For this table we calculated the band gaps of 7 crystals with the antifluorite structure, using LDA as implemented in PySCF. Before these calculations, the crystal structures had been relaxed with r2SCAN. Keep in mind that the mean atomic mass comes from the chemical formula, not from the calculations.

```
crystal,band gap (eV),mean atomic mass (u)
Cu2Se,0.0,69
Ag2Se,0.0,98
Rb2Se,1.5,83
Rb2Te,1.6,100
Rb2S,1.7,68
Na2Se,1.8,42
Li2Se,3.2,31
```

In the series Rb2S 1.7 eV, Rb2Se 1.5 eV, Rb2Te 1.6 eV, only one element changes, moving down its group, but the band gap does not move in one direction throughout. On the whole, mean atomic mass and band gap move in opposite directions here: a higher mean atomic mass usually comes with a smaller band gap.

The trend does not hold for Rb2Te and Cu2Se. Rb2Te has a higher mean atomic mass than Cu2Se (100 u and 69 u). Its band gap of 1.6 eV is still larger than the 0.0 eV of Cu2Se. Similar mean atomic mass does not guarantee similar band gap: Cu2Se has 69 u and 0.0 eV, while Rb2S has 68 u and 1.7 eV.